Here we look at 10 films that contain aluminium. For each of them the table gives the band gap and surface energy, calculated with PBEsol in VASP.

```
crystal         crystal structure    film  band gap (eV)  surface energy (J/m²)
Al4CuRu(100)                 I422   5.9 Å            0.0                    1.9
TaAlNiRu(110)                P4mm   8.4 Å            0.0                    2.2
AlBN2(11-20)                 P3m1   5.7 Å            2.3                    0.9
Sc2ZnAl(110)              Heusler   9.4 Å            0.0                    1.5
Ba3Al2Si2(100)               Immm   6.4 Å            0.0                    0.8
Al2Cd(100)                   Immm  13.0 Å            0.0                    0.8
AlIn2P3(010)                 Imm2  12.2 Å            1.2                    0.7
AlGaInN3(010)                  Cm   9.8 Å            1.2                    1.7
Al5Ni(100)                   C2/m   6.7 Å            0.0                    1.0
ScAlCu2O4(010)               C2/m   4.5 Å            1.8                    1.2
```

Of all the crystals listed, TaAlNiRu(110) has the highest surface energy, at 2.2 J/m². The lowest surface energy belongs to AlIn2P3(010), at 0.7 J/m². Knowing the band gap of a crystal here tells us little about its surface energy.